This table holds the mean nearest-neighbour distance, density and formation energy that I calculated for 13 crystals of two elements. The calculations were done with PBEsol in the unnamed plane-wave code. The column with the mean atomic mass comes from the formulas, not from the calculations.

```
crystal    structure  mean nearest-neighbour distance (Å)  density (g/cm³)  formation energy (eV/atom)  mean atomic mass (u)
WMo             Imma                                2.720            14.98                       -0.01                   140
ZrHf         WC type                                3.126            10.16                        0.00                   135
TaPd2         I4/mmm                                2.725            14.04                       -0.47                   131
ZnAu       CsCl type                                2.709            14.23                       -0.22                   131
TlPd3         I4/mmm                                2.802            13.50                       -0.23                   131
LaRh2    cubic Laves                                2.834            10.52                       -0.67                   115
In3Cu           Immm                                2.768             7.75                        0.07                   102
FeSb2           Pa-3                                2.577             8.12                        0.14                   100
La2Zn17         R-3m                                2.621             7.63                       -0.27                    73
Si2Sn       I4_1/amd                                2.459             3.97                        0.14                    58
WO3          P-42_1m                                1.794             6.93                       -2.21                    58
NiSi       rock salt                                2.341             5.61                       -0.03                    43
AlP          WC type                                2.544             2.93                       -0.17                    29
```

Of all the crystals, ZrHf has the largest mean nearest-neighbour distance, at 3.126 Å, and WO3 has the smallest, at 1.794 Å. On the whole, a larger mean nearest-neighbour distance goes with a higher mean atomic mass in this table. This does not hold for LaRh2 and WMo. Although LaRh2 has the larger mean nearest-neighbour distance (2.834 Å against 2.720 Å), its mean atomic mass of 115 u is lower than that of WMo, 140 u.